Calculated mean nearest-neighbour distance and band gap of single layers

Calculations with r2SCAN+D3(BJ), run in VASP, provide the mean nearest-neighbour distance and band gap of the 18 single layers below.

| crystal | mean nearest-neighbour distance (Å) | band gap (eV) |
|---|---|---|
| FeSn2C6N6 | 1.35 | 4.19 |
| LiC12 | 1.50 | 0.00 |
| VF4 | 1.81 | 1.23 |
| CuSnO2 | 2.00 | 0.00 |
| IrO2 | 2.02 | 0.00 |
| Lu2CIBrN | 2.15 | 0.00 |
| ReMoS4 | 2.38 | 0.00 |
| PdPt3S8 | 2.38 | 1.44 |
| GeSn2S6 | 2.46 | 1.65 |
| Mo2TeSe2S | 2.49 | 1.46 |
| TiSe2 | 2.55 | 0.00 |
| NbSbSe4 | 2.60 | 0.00 |
| ZrHfSe3S | 2.61 | 0.87 |
| InSe | 2.65 | 2.07 |
| GaSb | 2.75 | 0.00 |
| In2BiAs | 2.84 | 0.00 |
| BiSbSe3 | 2.85 | 0.94 |
| ScSbTe3 | 2.93 | 1.19 |

ScSbTe3 shows the largest mean nearest-neighbour distance in the table, at 2.93 Å, while FeSn2C6N6 shows the smallest mean nearest-neighbour distance, at 1.35 Å. In these crystals, the mean nearest-neighbour distance does not follow the band gap in any clear way.